For 16 crystals of two elements, the Fermi velocity and density of states near the Fermi level were computed with SCAN in VASP 6.6.1, and the results appear in the table. The calculations started from structures that had already been relaxed with r2SCAN.

```
crystal   structure  mean Fermi velocity (×10⁵ m/s)  DOS within 0.2 eV of the Fermi level (states/eV per atom)
InAg3    Cu3Au type                           13.04                                                       0.29
PdBi      CsCl type                           10.51                                                       0.39
W3Mo           R-3m                            8.26                                                       0.45
W2Mo           Fmmm                            8.15                                                       0.45
AuPt           R-3m                            6.60                                                       0.59
TaCd3    Cu3Au type                            5.75                                                       0.34
LaAl2        P6/mmm                            5.13                                                       0.52
LaAu           Cmcm                            4.93                                                       0.65
WP         wurtzite                            4.69                                                       0.61
Zr2Ag        I4/mmm                            4.33                                                       0.53
NbRh           Pmma                            4.29                                                       0.89
NbPd2        I4/mmm                            4.25                                                       0.51
WN         wurtzite                            4.18                                                       0.66
PtRu3          Imm2                            4.10                                                       1.02
Pd2W         I4/mmm                            2.00                                                       0.62
HfCl2      fluorite                            1.86                                                       1.41
```

Crystals with a higher density of states near the Fermi level mostly had a lower Fermi velocity. The tendency did not hold for LaAu and NbPd2. Although LaAu had the higher density of states near the Fermi level, 0.65 states/eV per atom against 0.51 states/eV per atom, its Fermi velocity was higher (4.93 ×10⁵ m/s against 4.25 ×10⁵ m/s). The highest density of states near the Fermi level belonged to HfCl2 (1.41 states/eV per atom), the lowest to InAg3 (0.29 states/eV per atom).